Crystals that contain titanium and their minimum optical phonon frequency, Young's modulus and bulk modulus

We calculated the minimum optical phonon frequency, Young's modulus and bulk modulus of 12 crystals that contain titanium at the MACE-MPA-0 level with MACE. The values are listed in the table below.

| crystal | min. optical phonon at Γ (cm⁻¹) | Young's modulus (GPa) | bulk modulus (GPa) |
|---|---|---|---|
| TiNbO4 (P4/mmm) | −235.1 | 160.0 | 240.09 |
| TiMo3 (R-3m) | 177.1 | 229.0 | 248.72 |
| Ti3Pd2PtGe3 (Amm2) | 68.5 | 161.1 | 155.27 |
| TiCu2Mo (Pmn2_1) | 54.4 | 91.9 | 153.69 |
| Ti3NiPt2Ge3 (I-4m2) | 81.2 | 143.7 | 150.98 |
| Ti2NbMoC4 (Cmm2) | 113.7 | 194.1 | 307.12 |
| ZrTiSi2 (Pmmm) | −140.0 | 108.7 | 115.59 |
| Ca2TiTaO6 (Fm-3m) | −198.3 | 199.4 | 180.29 |
| ScTi3C4 (Cmmm) | 206.9 | 384.7 | 219.37 |
| Sr2TiReO6 (Fm-3m) | −73.8 | 198.6 | 170.48 |
| ScTi4AlN2 (P-6m2) | 59.8 | 158.8 | 131.64 |
| Zr4Ti3N7 (C2/m) | 77.3 | 326.3 | 250.80 |

The Young's modulus ranges from 91.9 GPa for TiCu2Mo to 384.7 GPa for ScTi3C4. Crystals with a higher bulk modulus generally also have a higher Young's modulus, although the trend is not without exceptions. A comparison of Ti2NbMoC4 and ScTi3C4 runs against this tendency. Ti2NbMoC4 has the higher bulk modulus of the two (307.12 GPa against 219.37 GPa), while its Young's modulus (194.1 GPa) is lower than that of ScTi3C4 (384.7 GPa). Any negative phonon frequency in the table should be read as an imaginary one, indicating that the structure is not stable as given.